Table contents: density and effective hole mass of 13 crystals that contain lead, from PBE+D3(BJ) calculations performed with VASP. Mean atomic mass is determined by the formula and was not computed.

```json
[
  {"crystal": "TiPb9O11", "structure": "P4", "mean atomic mass (u)": 99.46, "density (g/cm³)": 8.96, "hole mass (mₑ)": 1.657},
  {"crystal": "Nb2PbBi2O9", "structure": "I4/mmm", "mean atomic mass (u)": 68.21, "density (g/cm³)": 8.34, "hole mass (mₑ)": 0.851},
  {"crystal": "SiPbC2", "structure": "P6_3mc", "mean atomic mass (u)": 64.83, "density (g/cm³)": 7.59, "hole mass (mₑ)": 0.261},
  {"crystal": "HgPbSe2", "structure": "R3m", "mean atomic mass (u)": 141.43, "density (g/cm³)": 7.34, "hole mass (mₑ)": 0.471},
  {"crystal": "SiPbN2", "structure": "R3m", "mean atomic mass (u)": 65.82, "density (g/cm³)": 7.27, "hole mass (mₑ)": 0.560},
  {"crystal": "TiPbN2", "structure": "P3m1", "mean atomic mass (u)": 70.77, "density (g/cm³)": 6.90, "hole mass (mₑ)": 0.471},
  {"crystal": "HgPbI4", "structure": "R-3m", "mean atomic mass (u)": 152.56, "density (g/cm³)": 6.54, "hole mass (mₑ)": 0.781},
  {"crystal": "Cd2PbI6", "structure": "R3m", "mean atomic mass (u)": 132.60, "density (g/cm³)": 5.90, "hole mass (mₑ)": 1.153},
  {"crystal": "TiPbI6", "structure": "R3", "mean atomic mass (u)": 127.06, "density (g/cm³)": 5.51, "hole mass (mₑ)": 0.658},
  {"crystal": "MnPbI2Cl2", "structure": "P2/m", "mean atomic mass (u)": 97.81, "density (g/cm³)": 5.15, "hole mass (mₑ)": 1.059},
  {"crystal": "TiPbBr6", "structure": "R3", "mean atomic mass (u)": 91.81, "density (g/cm³)": 4.80, "hole mass (mₑ)": 1.333},
  {"crystal": "CsPbI3", "structure": "cubic perovskite", "mean atomic mass (u)": 144.16, "density (g/cm³)": 4.79, "hole mass (mₑ)": 0.130},
  {"crystal": "MgPbBr2Cl2", "structure": "Cm", "mean atomic mass (u)": 77.04, "density (g/cm³)": 4.48, "hole mass (mₑ)": 1.066}
]
```

The largest effective hole mass is found for TiPb9O11, the smallest effective hole mass for CsPbI3. Effective hole mass varies independently of density across the listed crystals, as far as the table shows.